The following table presents the density and volume per atom of 8 crystals of space group P3m1, as calculated with LDA using the unnamed code.

| crystal | density (g/cm³) | volume per atom (Å³) |
|---|---|---|
| GaAlN2 | 4.864 | 10.64 |
| HfWSe2S2 | 8.107 | 19.95 |
| WMo3N4 | 11.297 | 9.70 |
| Ti2NbCu3 | 7.654 | 13.71 |
| In2AsP | 5.350 | 26.04 |
| HfTiVN3 | 9.289 | 9.51 |
| MgZnSe2 | 4.394 | 23.40 |
| Ga2Au2Se3S | 7.495 | 22.22 |

A higher density is, for the most part, accompanied by a smaller volume per atom. A counterexample is provided by HfWSe2S2 and GaAlN2. With a density of 8.107 g/cm³, HfWSe2S2 exceeds the 4.864 g/cm³ of GaAlN2 in this respect, yet its volume per atom is larger: 19.95 Å³, as opposed to 10.64 Å³ for GaAlN2. The higher density of HfWSe2S2 compared with GaAlN2, despite its larger volume per atom, follows from its greater mean atomic mass, 97.4 u as opposed to 31.2 u. Density being mean atomic mass over volume per atom, the heavier atoms more than compensate for the additional space. Of all the entries, WMo3N4 shows the highest density (11.297 g/cm³), while MgZnSe2 shows the lowest density (4.394 g/cm³).